**Work function and density of states near the Fermi level for a set of films that contain silicon**

This table holds the work function and density of states near the Fermi level of 8 films that contain silicon. All values were computed in Quantum ESPRESSO 7.5 at the revPBE level. All structures used here come from an earlier relaxation with PBE.

```
crystal,crystal structure,film,work function (eV),DOS within 0.2 eV of the Fermi level (states/eV per atom)
Si5C(11-20),–,"7 Å, Si at the surface",4.8,0.188
Si4SnC(11-20),–,"7 Å, Sn at the surface",4.2,0.217
W2MoSi6(100),C2/m,11.8 Å,4.7,0.348
Ni2SiGe(100),Pmn2_1,10.2 Å,4.6,0.399
ZrHfSi2(100),P2_1/m,10.6 Å,3.5,0.510
TiNbSiGe(010),Cm,9.1 Å,4.1,0.533
Y2AlSi2(100),Immm,12.2 Å,3.5,0.597
ScVSi4(110),F222,8.4 Å,3.6,0.722
```

As a tendency, the crystals with the higher densities of states near the Fermi level are those with the smaller work functions, with some exceptions. One case against the tendency: ScVSi4(110) has a density of states near the Fermi level of 0.722 states/eV per atom and ZrHfSi2(100) one of 0.510 states/eV per atom, but the work function of ScVSi4(110) (3.6 eV) is larger than that of ZrHfSi2(100) (3.5 eV).